For 7 crystals that contain oxygen, we report the band gaps as obtained from calculations with PBEsol, run in Quantum ESPRESSO. Unlike the other columns, the mean atomic mass is not calculated in these runs. It is derived from the formula alone. It should be kept in mind that calculations like these cannot tell whether all of the crystals can be made, and some of them have so far existed only on paper.

\begin{tabular}{lrr}
\hline
crystal & mean atomic mass (u) & band gap (eV) \\
\hline
ZrO2 (P4\_2/nmc) & 41.1 & 4.0 \\
Ba2ZrPbO6 (I4/m) & 66.9 & 2.2 \\
Li6BiAsO8 (P2) & 28.3 & 2.0 \\
KHf2SbO6 (I-42m) & 61.4 & 1.9 \\
BaCaSn2O6 (Amm2) & 51.1 & 1.1 \\
HfTa2WO8 (P-1) & 71.0 & 0.0 \\
Ba2Ti2Fe2As4O (I4/mmm) & 72.5 & 0.0 \\
\hline
\end{tabular}

As a rule, though not without exceptions, the crystals whose band gap is larger are those whose mean atomic mass is lower. One departure from this trend is Ba2ZrPbO6: its band gap of 2.2 eV is larger than that of BaCaSn2O6 (1.1 eV), yet its mean atomic mass, 66.9 u, is higher than the 51.1 u of BaCaSn2O6.